### Calculated substitution energy and distance to the site's neighbours of point defects in crystals that contain arsenic

Using MACE at the MACE-MPA-0 level, the substitution energy and distance to the site's neighbours were obtained for 9 point defects in crystals that contain arsenic. They are listed below.

| crystal | crystal structure | defect | substitution energy (eV) | mean distance to neighbours (Å) |
|---|---|---|---|---|
| GaB2As3 | P3m1 | C-doped, cell of 24 atoms | 2.00 | 2.112 |
| Al3B2AsP4 | R3m | Si-doped, cell of 40 atoms | 0.62 | 2.263 |
| ScAl2GaAs4 | I4/mmm | C-doped, cell of 32 atoms | 1.81 | 2.287 |
| CdAs2 | I4_122 | Ir-doped, cell of 24 atoms | 1.09 | 2.454 |
| Al4Ga2Sb3As2P | Pm | Si-doped, cell of 24 atoms | 0.78 | 2.491 |
| MgSnAs2 | I-42d | Ga-doped, cell of 32 atoms | -0.41 | 2.498 |
| GaAs | wurtzite | Sc-doped, cell of 48 atoms | -0.52 | 2.621 |
| In3AsPN | P3m1 | S-doped, cell of 24 atoms | -2.23 | 2.759 |
| In5As4P | R3m | Se-doped, cell of 30 atoms | -0.20 | 2.783 |

On the whole, the distance to the site's neighbours is smaller where the substitution energy is higher. The tendency does not hold for Ir-doped CdAs2 and Si-doped Al3B2AsP4. Although Ir-doped CdAs2 has the higher substitution energy of the two (1.09 eV, 0.62 eV), its distance to the site's neighbours of 2.454 Å is larger than the 2.263 Å of Si-doped Al3B2AsP4. The extremes of distance to the site's neighbours are Se-doped In5As4P with 2.783 Å and C-doped GaB2As3 with 2.112 Å. We treat the defects as neutral. Their energies refer to exchange of atoms with the pure elements.